### Summary of distance to the site's neighbours and change in volume per atom across point defects in crystals that contain antimony

The table lists distance to the site's neighbours and change in volume per atom for 8 point defects in crystals that contain antimony, calculated with PET-MAD-S 1.6 in UPET.

| crystal | crystal structure | defect | mean distance to neighbours (Å) | change in volume (%) |
|---|---|---|---|---|
| Al3Ga3Sb2P4 | Pmm2 | As-doped, cell of 24 atoms | 2.47 | -1.854 |
| In6SbAs5 | Pm | Ge-doped, cell of 24 atoms | 2.60 | -0.004 |
| GaInSb2 | P3m1 | Zn-doped, cell of 36 atoms | 2.66 | -0.496 |
| GaIn2Sb2As | Pmn2_1 | Sn-doped, cell of 24 atoms | 2.72 | 1.889 |
| AlGa2In5Sb8 | Amm2 | Mg-doped, cell of 32 atoms | 2.78 | 0.889 |
| Ti3Sb | Pm-3n | Pb-doped, cell of 32 atoms | 2.95 | 0.542 |
| Ag3Sb | Pmm2 | 8.33% Cd | 3.06 | 1.512 |
| Cd6SnSb | P4/mmm | 16.7% Pb | 3.24 | 4.282 |

Of all entries, Cd6SnSb with 16.7% Pb has the largest change in volume per atom at 4.282 %, while As-doped Al3Ga3Sb2P4 has the smallest at -1.854 %. Where the change in volume per atom is larger, the distance to the site's neighbours is larger in most cases. Sn-doped GaIn2Sb2As and Pb-doped Ti3Sb run against this: Sn-doped GaIn2Sb2As has the larger change in volume per atom (1.889 % against 0.542 %), yet its distance to the site's neighbours is smaller, 2.72 Å against 2.95 Å.